# Computed volume per atom and maximum zone-centre phonon frequency without LO shift for a set of crystals of space group Imma

This section reports the volume per atom and maximum zone-centre phonon frequency without LO shift of 9 crystals of space group Imma. The values were calculated with UPET, using PET-OMat-S. The mean atomic mass listed for each crystal is fixed by its formula rather than computed.

| crystal | volume per atom (Å³) | max. phonon at Γ, no LO shift (cm⁻¹) | mean atomic mass (u) |
|---|---|---|---|
| Co2PtO4 | 11.5 | 579.9 | 53.85 |
| Si2Ge | 21.4 | 488.8 | 42.93 |
| AlGaS3 | 18.5 | 434.9 | 38.58 |
| TiCoCu | 12.9 | 386.4 | 56.78 |
| AlGaSe3 | 22.3 | 344.6 | 66.72 |
| AlGaTe3 | 29.2 | 301.6 | 95.90 |
| GdFePt | 17.8 | 228.2 | 136.06 |
| PtSnSe4 | 26.5 | 219.7 | 104.95 |
| YZnSn | 22.7 | 204.4 | 91.00 |

The maximum zone-centre phonon frequencies without LO shift range from 204.4 cm⁻¹ for YZnSn to 579.9 cm⁻¹ for Co2PtO4. An inverse relation between maximum zone-centre phonon frequency without LO shift and mean atomic mass is observed: a higher maximum zone-centre phonon frequency without LO shift mostly goes with a lower mean atomic mass. Compare Co2PtO4 and AlGaS3: the maximum zone-centre phonon frequency without LO shift is higher for Co2PtO4 (579.9 cm⁻¹ against 434.9 cm⁻¹), whereas the mean atomic mass of Co2PtO4 is higher (53.85 u against 38.58 u). This does not follow the tendency.